### Films that contain oxygen, calculated electron affinity, surface energy and band gap

The electron affinity, surface energy and band gap given here for 8 films that contain oxygen were calculated, with PBEsol as the method and VASP 6.6.1 as the code.

\begin{tabular}{lrrrrr}
\hline
crystal & crystal structure & film & electron affinity (eV) & surface energy (J/m²) & band gap (eV) \\
\hline
LiBiO3(11-20) & R-3c & 10.8 Å & 7.14 & 1.15 & 0.195 \\
V2Cd2O7(110) & C2/m & 5.4 Å & 4.76 & 0.48 & 2.570 \\
BaSrO2(11-20) & P-6m2 & 9.1 Å & 1.14 & 0.86 & 1.022 \\
Ca2PtO4(100) & Pbam & 5.7 Å & 3.62 & 1.83 & 0.318 \\
Y2O3(11-20) & P-3m1 & 3.6 Å & 1.75 & 1.30 & 2.851 \\
GaCuSO(11-20) & P3m1 & 3.5 Å & 3.97 & 0.03 & 1.516 \\
YNbO4(010) & C2/c & 10.9 Å & 3.73 & 1.30 & 3.389 \\
MgZnCdO3(11-20) & P3m1 & 6.2 Å & 4.24 & 1.44 & 0.997 \\
\hline
\end{tabular}

The surface energy ranges from 0.03 J/m² for GaCuSO(11-20) to 1.83 J/m² for Ca2PtO4(100). We see no clear connection between the band gap and the surface energy among these crystals.